**Band gap and mean nearest-neighbour distance calculated for crystals that contain chlorine**

Using the unnamed code with r2SCAN, we computed the band gap and mean nearest-neighbour distance of 13 crystals that contain chlorine, and the table reports the results.

| crystal | structure | band gap (eV) | mean nearest-neighbour distance (Å) |
|---|---|---|---|
| SrCl2 | Pnnm | 6.1 | 2.8972 |
| Li2ClF | P3m1 | 5.9 | 1.9853 |
| Li2BrCl | R-3m | 5.9 | 2.6293 |
| PbCl2 | Pnma | 4.3 | 2.8532 |
| Rb2ZrCl6 | Fm-3m | 4.0 | 2.7259 |
| SrBiClO2 | Cmcm | 3.9 | 2.4643 |
| CdHClO | P6_3mc | 3.1 | 1.7297 |
| Li2AuCl3 | P-3m1 | 1.8 | 2.6056 |
| Cd2AgCCl | P4mm | 1.3 | 2.3942 |
| Cu2BrCl | P-4m2 | 0.9 | 2.3524 |
| SrHgCl3 | R3c | 0.0 | 2.9056 |
| CaHgCl3 | R3c | 0.0 | 2.7799 |
| Zn6As3BrCl2 | P31m | 0.0 | 2.4174 |

Among these crystals, SrHgCl3 has the largest mean nearest-neighbour distance, 2.9056 Å, and CdHClO the smallest, 1.7297 Å. For these crystals, knowing the mean nearest-neighbour distance says little about the band gap.